Films with (001) faces and their calculated mean nearest-neighbour distance, work function and net spin moment per atom

This table gives the mean nearest-neighbour distance, work function and net spin moment per atom of 9 films with (001) faces, as obtained from PBE calculations carried out in VASP.

```
crystal        crystal structure                     film  mean nearest-neighbour distance (Å)  work function (eV)  net moment per atom (μB)
ZrTiCu2(001)                   –  12 Å, Zr at the surface                                2.626                4.00                      0.15
CePtSi2(001)                Cmcm                    8.5 Å                                2.569                3.95                      0.02
Al3CoPt4(001)                  –  10 Å, Co at the surface                                2.545                4.91                      0.29
FeNi(001)                   P2/m                   14.4 Å                                2.485                4.85                      1.66
Ni3Pt(001)                  C2/c                    7.3 Å                                2.484                5.09                      0.62
Fe(001)                      fcc                    7.0 Å                                2.461                4.68                      2.59
Fe2Co(001)                  Fmmm                   18.1 Å                                2.437                4.75                      2.32
GdYN2(001)                     –   10 Å, Y at the surface                                2.344                3.05                      1.75
Mn3Co2O5(001)                  –  11 Å, Co at the surface                                2.047                3.90                      1.86
```

Looking down the table, one sees that the mean nearest-neighbour distance mostly runs opposite to the net spin moment per atom: crystals with a larger net spin moment per atom usually have a smaller mean nearest-neighbour distance. Fe(001) is an exception to this trend: its net spin moment per atom is larger than that of GdYN2(001) (2.59 μB against 1.75 μB), yet its mean nearest-neighbour distance is larger (2.461 Å against 2.344 Å). Of all entries, ZrTiCu2(001) shows the largest mean nearest-neighbour distance, at 2.626 Å, while Mn3Co2O5(001) shows the smallest mean nearest-neighbour distance, at 2.047 Å.